The table lists the c-axis product of resistivity and mean free path and c-axis Drude plasma energy of 6 crystals that contain zirconium, calculated with PBEsol in Quantum ESPRESSO 7.5.

| crystal | structure | c-axis product of resistivity and mean free path (×10⁻¹⁶ Ω m²) | c-axis Drude plasma energy (eV) |
|---|---|---|---|
| Zr2HfCN2 | P3m1 | 9.4 | 6.9 |
| ZrHfCN | P3m1 | 8.1 | 5.6 |
| Zr2TiAl | P4/mmm | 12.4 | 4.5 |
| ZrVC | R3m | 8.8 | 4.4 |
| ZrH | P4_2/mmc | 8.2 | 5.2 |
| ZrNbC | R3m | 9.0 | 4.9 |

The c-axis Drude plasma energy and the c-axis product of resistivity and mean free path do not appear to be related in any consistent way here.